### Distance to the site's neighbours and maximum gap near the Fermi level of point defects in crystals that contain tin

Calculations with rVV10, run in the unnamed code, gave the distance to the site's neighbours and maximum gap near the Fermi level of 10 point defects in crystals that contain tin, which are listed in the table.

```
crystal     crystal structure                                                               defect  mean distance to neighbours (Å)  max. gap near the Fermi level (eV)
GeSnBi4Te8               C2/m                                           Br-doped, cell of 28 atoms                             3.15                               0.464
SnPbTeSe                  R3m                                           Cu-doped, cell of 28 atoms                             3.12                               0.409
GeSnI2Br2                P2/m                                           Sb-doped, cell of 24 atoms                             3.08                               1.425
SnS                      Pnma  Cl-doped, +2.4% biaxial strain in the (100) plane, cell of 32 atoms                             2.97                               1.006
Ge7SnSe8                   Cm                                           Bi-doped, cell of 32 atoms                             2.87                               0.514
Pt2Sn3S10                C2/m                                           Cl-doped, cell of 45 atoms                             2.80                               0.779
SnS2                CdI2 type                                           Ru-doped, cell of 27 atoms                             2.42                               0.616
CdSn5S6                    Pm                                           Al-doped, cell of 24 atoms                             2.31                               0.633
GeSnO2                 P4/nmm                                            F-doped, cell of 32 atoms                             2.31                               0.864
SnC                    P6_3mc                      25% V, +0.8% biaxial strain in the (0001) plane                             2.07                               0.389
```

The distance to the site's neighbours did not follow the maximum gap near the Fermi level in any clear way across these crystals. The distance to the site's neighbours ranged from 2.07 Å for SnC with 25% V to 3.15 Å for Br-doped GeSnBi4Te8, so these two crystals had the smallest and the largest distance to the site's neighbours in the set.